# Comparison of change in volume per atom and distance to the site's neighbours across point defects in crystals that contain nitrogen

For 15 point defects in crystals that contain nitrogen, the change in volume per atom and distance to the site's neighbours were calculated with MACE-MPA-0, using MACE, and the results are collected in the following table.

| crystal | crystal structure | defect | change in volume (%) | mean distance to neighbours (Å) |
|---|---|---|---|---|
| Ge3N4 | I-43d | 6.25% O | 0.9 | 1.97 |
| AlN | zinc blende | Li-doped, cell of 54 atoms | -0.9 | 2.02 |
| Y2ScInN4 | P2/m | Hf-doped, cell of 32 atoms | -1.0 | 2.28 |
| Si3Sn3N8 | P-6 | O-doped, cell of 28 atoms | 1.0 | 1.81 |
| Ca4GeN4 | P2_1/c | Al-doped, cell of 36 atoms | 0.1 | 1.94 |
| Al2GaN3 | R3 | Fe-doped, cell of 48 atoms | 0.1 | 2.00 |
| GaAlN2 | P3m1 | Si-doped, cell of 48 atoms | -0.4 | 1.81 |
| ZnSiN2 | R-3m | Ga-doped, cell of 28 atoms | -0.2 | 2.19 |
| TiNb2CN2 | I4mm | 10% O | 0.4 | 2.30 |
| Ti4CN3 | P4/mmm | S-doped, cell of 32 atoms | 3.3 | 2.30 |
| Hf4C3N | P4/mmm | O-doped, +1.6% biaxial strain in the (001) plane, cell of 32 atoms | 0.0 | 2.39 |
| Sc4InN5 | R-3m | C-doped, cell of 30 atoms | 0.8 | 2.29 |
| Si5GeN8 | I-4 | 20% Al | 2.6 | 1.87 |
| ZrHfTiN3 | Imm2 | 16.7% C | 0.7 | 2.22 |
| ZrHf4CN4 | R3m | 25% As | 12.2 | 2.74 |

For the 4 crystals that contain carbon, the distance to the site's neighbours averages 2.43 Å. The remaining crystals average 2.04 Å. The change in volume per atom and the distance to the site's neighbours appear to vary independently of each other in this set.